Calculations with PET-OMat-S, run in UPET 0.3.1, gave the mean nearest-neighbour distance and surface energy of 10 films that contain silicon, which are listed in the table.

```
crystal,crystal structure,film,mean nearest-neighbour distance (Å),surface energy (J/m²)
SiC(11-20),P3m1,4.6 Å,1.689,2.545
SiO2(100),rutile,10.5 Å,1.749,0.999
Si2C(10-10),P-3m1,11.1 Å,1.903,1.281
Ni2SiGe(010),P2_1/m,6.7 Å,2.280,1.503
CoIrSi2(001),P2_1,9.2 Å,2.351,1.428
Ti2Pt2SiGe(11-20),R3m,8.3 Å,2.502,1.902
CeIr2Si2(100),I4/mmm,8.1 Å,2.512,1.742
WMoSi4(010),Pmmn,3.9 Å,2.519,2.230
WMoSi2Ge2(010),Cm,4.9 Å,2.563,2.019
BaSi(001),Cmcm,16.4 Å,2.899,0.461
```

The highest surface energy in the table was found for SiC(11-20) (2.545 J/m²), the lowest surface energy for BaSi(001) (0.461 J/m²). No clear connection between the mean nearest-neighbour distance and the surface energy was found in this set.